## Crystals that contain chlorine: calculated effective hole mass and elastic constant C13

We report the effective hole mass and elastic constant C13 of 7 crystals that contain chlorine, calculated at the PBEsol level with GPAW.

```
crystal     structure  hole mass (mₑ)  C13 (GPa)
Rb4HCl3        P4/mmm            1.84       4.97
RbAgCl2         P-3m1            1.40      24.21
KAgCl2          P-3m1            1.36      25.07
CuCl         wurtzite            0.79      53.64
AgCl         wurtzite            0.73      36.99
CsSr2AsCl2      P-6m2            0.67      12.61
Ca2AsCl          R-3m            0.56      21.01
```

No clear relationship between the effective hole mass and the elastic constant C13 emerges from this table. Of the crystals considered, Rb4HCl3 has the largest effective hole mass, at 1.84 mₑ, whereas Ca2AsCl has the smallest, at 0.56 mₑ.